Transverse speed of sound, formation energy, elastic constant C12 and shear modulus in crystals of three elements, calculated values

This entry gives transverse speed of sound, formation energy, elastic constant C12 and shear modulus for 15 crystals of three elements. The values come from MACE-MPA-0 calculations in MACE 0.3.16.

```
crystal,structure,transverse speed of sound (km/s),formation energy (eV/atom),C12 (GPa),shear modulus (GPa)
Zr2NbO6,P-3m1,3.75,-3.117,161.5,87
Sr3TiO5,I4/mcm,2.84,-3.076,34.3,37
ZnSiO3,R3c,4.84,-2.149,181.1,126
K3I2Cl,P-3m1,1.57,-1.755,8.3,7
BeCuO2,I-42d,3.28,-1.655,155.0,52
YGaN2,P4/mmm,3.80,-0.685,66.6,87
V2ZnSe4,spinel,1.97,-0.664,55.8,21
SiGeS4,I-4,2.44,-0.484,-0.4,16
Ti2Al5Ru,P4/mmm,3.46,-0.376,130.0,54
WMo2N3,P-6m2,4.31,-0.336,326.9,216
ZrZn2In,P4/mmm,2.83,-0.297,70.3,60
MnFePt6,P4/mmm,2.28,-0.291,192.5,91
Ge4Te3Se,P4/mmm,2.29,-0.112,56.3,31
Ga2In5N7,R3m,2.86,-0.057,81.1,53
In4CN3,Pm-3m,3.37,0.535,103.5,93
```

The formation energy of In4CN3 is 0.535 eV/atom, the highest here. The formation energy of Zr2NbO6 is -3.117 eV/atom, the lowest here. There is no clear link between transverse speed of sound and formation energy here.